What you see in the table are the formation energies of 15 crystals that contain hafnium, calculated with PBE using SIESTA. Unlike the other columns, the mean atomic mass is fixed by the formula alone.

```json
[
  {"crystal": "HfSiO4", "structure": "F-43m", "mean atomic mass (u)": 45.10, "formation energy (eV/atom)": -2.9506},
  {"crystal": "HfTa3Nb2N6", "structure": "Cm", "mean atomic mass (u)": 82.60, "formation energy (eV/atom)": -1.2837},
  {"crystal": "Hf2Ta2NbCN4", "structure": "Cm", "mean atomic mass (u)": 87.98, "formation energy (eV/atom)": -1.3333},
  {"crystal": "ZrHf2TiSe8", "structure": "C222", "mean atomic mass (u)": 93.99, "formation energy (eV/atom)": -1.1452},
  {"crystal": "HfTi2Ta3N6", "structure": "Pmm2", "mean atomic mass (u)": 75.09, "formation energy (eV/atom)": -1.5506},
  {"crystal": "HfNi2Sb", "structure": "P6_3/mmc", "mean atomic mass (u)": 104.41, "formation energy (eV/atom)": -0.4581},
  {"crystal": "HfNiIrSi2", "structure": "I-4m2", "mean atomic mass (u)": 97.11, "formation energy (eV/atom)": -0.7623},
  {"crystal": "Ba2Hf2SO5", "structure": "Pmmm", "mean atomic mass (u)": 74.37, "formation energy (eV/atom)": -3.0723},
  {"crystal": "Zr2Hf5N7", "structure": "C2/m", "mean atomic mass (u)": 83.78, "formation energy (eV/atom)": -1.9524},
  {"crystal": "SrHfAl2O6", "structure": "R32", "mean atomic mass (u)": 41.61, "formation energy (eV/atom)": -3.1438},
  {"crystal": "Ba3Hf3Al2As2", "structure": "P-4m2", "mean atomic mass (u)": 115.13, "formation energy (eV/atom)": 0.0754},
  {"crystal": "ZrHf5Al2N2", "structure": "Cm", "mean atomic mass (u)": 106.57, "formation energy (eV/atom)": -1.0371},
  {"crystal": "HfNbO4", "structure": "R-3m", "mean atomic mass (u)": 55.90, "formation energy (eV/atom)": -3.0076},
  {"crystal": "Hf5TiC2N4", "structure": "P-3m1", "mean atomic mass (u)": 85.03, "formation energy (eV/atom)": -1.6119},
  {"crystal": "Sc5HfFeSb2", "structure": "Amm2", "mean atomic mass (u)": 78.07, "formation energy (eV/atom)": -0.5176}
]
```

The formation energy is highest for Ba3Hf3Al2As2 (0.0754 eV/atom) and lowest for SrHfAl2O6 (-3.1438 eV/atom). If you sort by mean atomic mass, the formation energy tends to climb along with it. It is a tendency, not a strict rule. One pair that breaks the pattern is Hf2Ta2NbCN4 and Sc5HfFeSb2. The mean atomic mass of Hf2Ta2NbCN4 is 87.98 u and that of Sc5HfFeSb2 is 78.07 u, yet the formation energy of Hf2Ta2NbCN4, -1.3333 eV/atom, is lower than the -0.5176 eV/atom of Sc5HfFeSb2.